Below you find the maximum atomic spin moment and maximum gap near the Fermi level of 8 point defects in crystals that contain oxygen. None of these values were measured. They were calculated with r2SCAN in VASP. All structures had been relaxed in advance. That relaxation used PBEsol, a different method.

| crystal | crystal structure | defect | max. spin moment of an atom (μB) | max. gap near the Fermi level (eV) |
|---|---|---|---|---|
| TiMnO3 | R3c | V-doped, cell of 40 atoms | 4.357 | 0.4 |
| SrBi2O6 | P-31m | Bi vacancy, cell of 26 atoms | 0.460 | 0.6 |
| InFe3O6 | R3 | Hg-doped, cell of 40 atoms | 4.033 | 1.1 |
| InGaZnO4 | R3m | Cd-doped, cell of 28 atoms | 0.240 | 1.4 |
| PbSO3 | P2_1/m | Ga-doped, cell of 30 atoms | 0.452 | 1.5 |
| Ta2O5 | Pbam | Ta interstitial, cell of 29 atoms | 0.620 | 2.3 |
| MgZnO2 | P3m1 | Zn vacancy, cell of 35 atoms | 0.265 | 2.4 |
| Mg6ZnO7 | C2/m | Mg vacancy (site 2 of 3), cell of 41 atoms | 0.236 | 4.5 |

A pattern appears when we sort by maximum gap near the Fermi level. As the maximum gap near the Fermi level becomes larger, the maximum atomic spin moment mostly becomes smaller. Some crystals may break the pattern. The trend has exceptions, and the Ta interstitial in Ta2O5 and Cd-doped InGaZnO4 are one example. The Ta interstitial in Ta2O5 has a larger maximum gap near the Fermi level than Cd-doped InGaZnO4 (2.3 eV versus 1.4 eV). Still, the maximum atomic spin moment of the Ta interstitial in Ta2O5 is larger (0.620 μB versus 0.240 μB). Now split the table into two groups. 3 crystals contain zinc. Their mean maximum atomic spin moment is 0.247 μB. The remaining crystals have a mean maximum atomic spin moment of 1.984 μB. The maximum atomic spin moment is largest for V-doped TiMnO3. Its value is 4.357 μB. The maximum atomic spin moment is smallest for the Mg vacancy in Mg6ZnO7. Its value is 0.236 μB.